### Computed formation energy, density and mean nearest-neighbour distance of crystals that contain tungsten

Below you find the formation energy, density and mean nearest-neighbour distance for 11 crystals that contain tungsten. The numbers are calculated values. We used PBEsol in SIESTA. The mean atomic mass is listed for comparison. It is worked out from the formula alone.

```
crystal    structure  formation energy (eV/atom)  density (g/cm³)  mean nearest-neighbour distance (Å)  mean atomic mass (u)
Zr2WSiO8         R3m                     −2.5497             2.77                               1.7828                  43.5
TiAl2WSn2         Cc                      0.0195             7.30                               2.7102                  87.2
NbWO4        P-42_1m                     −2.4391             8.27                               1.9941                  56.8
TiWSn4          Fdd2                     −0.0740             9.22                               2.8271                 117.8
HfVW2Si4        Pmm2                     −0.2484             9.88                               2.5542                  88.7
Hf3WO8            P1                     −3.1675            10.56                               2.0504                  70.6
HfW3O8            P1                     −2.2108            11.38                               2.0292                  71.5
CrWN2           P3m1                     −0.7731            12.15                               2.0785                  66.0
Ta4W2CN5          Pm                     −1.1342            14.58                               2.0583                  97.8
TaWC2           C2/m                     −0.2760            15.17                               2.1753                  97.2
Pt4W            I4/m                     −0.2928            21.33                               2.7304                 192.8
```

The mean nearest-neighbour distance spans a range from 1.7828 Å for Zr2WSiO8 to 2.8271 Å for TiWSn4. Crystals with a higher formation energy tend to have a larger mean nearest-neighbour distance as well. Compare NbWO4 with Hf3WO8. The formation energy is −2.4391 eV/atom for NbWO4 and −3.1675 eV/atom for Hf3WO8. By the tendency, you would expect the opposite of what we find: the mean nearest-neighbour distance of NbWO4 is smaller, 1.9941 Å against 2.0504 Å.